## Distance to the site's neighbours and substitution energy for a set of point defects in crystals that contain sulfur

This table contains distance to the site's neighbours and substitution energy of 14 point defects in crystals that contain sulfur. The values come from SevenNet-l3i5 calculations run in SevenNet.

| crystal | crystal structure | defect | mean distance to neighbours (Å) | substitution energy (eV) |
|---|---|---|---|---|
| TaSn2Se3S3 | – | Te-doped, sheet, cell of 27 atoms | 2.9359 | 0.63 |
| TaAgS3 | Cmcm | Zr-doped, cell of 30 atoms | 2.6519 | -1.16 |
| MgNi4S8 | R-3m | Cu-doped, cell of 26 atoms | 2.3781 | 0.45 |
| MgIn2S4 | spinel | Ag-doped, cell of 28 atoms | 2.5425 | 2.65 |
| CoCu2SnS4 | I-42m | Fe-doped, cell of 32 atoms | 2.2951 | -0.30 |
| MoTeS | – | Bi-doped, sheet, cell of 36 atoms | 3.1087 | 0.74 |
| NaAlTeS | Pmm2 | Bi-doped, cell of 32 atoms | 2.7302 | 1.17 |
| ZrSiS | Cmme | O-doped, +1.6% biaxial strain in the (110) plane, cell of 24 atoms | 2.5208 | -1.07 |
| GeSeS | – | As-doped, sheet, cell of 36 atoms | 2.5978 | 0.73 |
| Bi2SO2 | I4/mmm | N-doped, cell of 25 atoms | 2.2700 | 3.69 |
| Hf2S | P6_3/mmc | P-doped, cell of 24 atoms | 2.6334 | 0.87 |
| HfTaNb2S8 | – | Te-doped, sheet, cell of 36 atoms | 2.8005 | 0.83 |
| ThSiS | I4/mmm | P-doped, cell of 30 atoms | 2.8911 | 1.37 |
| Lu2MgS4 | spinel | Ag-doped, cell of 28 atoms | 2.5543 | 2.85 |

In this table, distance to the site's neighbours and substitution energy appear unrelated. Bi-doped MoTeS has the largest distance to the site's neighbours, at 3.1087 Å. N-doped Bi2SO2 has the smallest, at 2.2700 Å. Ag-doped MgIn2S4 and O-doped ZrSiS have nearly the same distance to the site's neighbours (2.5425 Å and 2.5208 Å) but clearly different substitution energies (2.65 eV and -1.07 eV).

The energies below are for neutral defects and assume that atoms are exchanged with the pure elements.